# Point defects in crystals that contain nitrogen: calculated maximum atomic spin moment, density of states near the Fermi level and substitution energy

Calculated values of maximum atomic spin moment, density of states near the Fermi level and substitution energy are given below for 7 point defects in crystals that contain nitrogen. All were obtained with PBEsol in the unnamed code.

| crystal | crystal structure | defect | max. spin moment of an atom (μB) | DOS within 0.4 eV of the Fermi level (states/eV per atom) | substitution energy (eV) |
|---|---|---|---|---|---|
| HfMoN2 | P-6m2 | Mn-doped, cell of 36 atoms | 3.6 | 0.479 | -0.17 |
| NbN | WC type | Fe-doped, cell of 36 atoms | 2.5 | 0.181 | 2.82 |
| CrMo3N4 | P-6m2 | Mn-doped, cell of 32 atoms | 2.2 | 0.530 | 0.83 |
| TiCrN2 | R-3m | Ta-doped, cell of 28 atoms | 1.8 | 0.392 | 1.51 |
| Co3CuN | Pm-3m | C-doped, cell of 40 atoms | 1.3 | 1.112 | 0.85 |
| ZrHfTi2N4 | I-4m2 | V-doped, cell of 32 atoms | 0.9 | 0.412 | 1.69 |
| ZrHf3Ti2N6 | C2/m | V-doped, cell of 24 atoms | 0.8 | 0.370 | 1.64 |

The substitution energy and the density of states near the Fermi level tend to move in opposite directions, a higher substitution energy usually being accompanied by a lower density of states near the Fermi level. An exception is seen for C-doped Co3CuN and Mn-doped HfMoN2: C-doped Co3CuN has the higher substitution energy of the two (0.85 eV against -0.17 eV), yet its density of states near the Fermi level is higher (1.112 states/eV per atom against 0.479 states/eV per atom). The defects considered are neutral, and the energies refer to atoms exchanged with the pure elements.